## Table of Debye temperature and mean nearest-neighbour distance for crystals that contain aluminium

For 10 crystals that contain aluminium, we calculated the Debye temperature and mean nearest-neighbour distance with SevenNet-0, using SevenNet, and collect the results in the following table. Unlike the other columns, the mean atomic mass does not come from the calculations but simply from the formula.

| crystal | elastic Debye temperature (K) | mean nearest-neighbour distance (Å) | mean atomic mass (u) |
|---|---|---|---|
| AlGa2InO6 (Cm) | 479 | 1.90 | 38 |
| Mg2AlGaIn2O8 (Pm) | 485 | 1.98 | 36 |
| Lu2AlGaO6 (C2/m) | 476 | 1.99 | 54 |
| ScAl3N4 (Pm-3m) | 1010 | 2.10 | 23 |
| Ba2TaAlO6 (Fm-3m) | 467 | 2.17 | 58 |
| AlGaIn2Se6 (Cm) | 189 | 2.55 | 80 |
| AlRh (CsCl type) | 364 | 2.60 | 65 |
| Al2Ga3Sb4As (Cm) | 212 | 2.62 | 83 |
| NbAlRu2 (P4/mmm) | 324 | 2.67 | 81 |
| AlW2Mo3 (Pm) | 178 | 2.70 | 114 |

Of all entries, ScAl3N4 shows the highest Debye temperature, at 1010 K, while AlW2Mo3 shows the lowest Debye temperature, at 178 K. Looking down the table, one sees that the Debye temperature mostly runs opposite to the mean atomic mass: crystals with a higher mean atomic mass usually have a lower Debye temperature. The trend does not hold for Al2Ga3Sb4As and AlGaIn2Se6. Although Al2Ga3Sb4As has the higher mean atomic mass of the two (83 u against 80 u), its Debye temperature is higher than that of AlGaIn2Se6 (212 K against 189 K).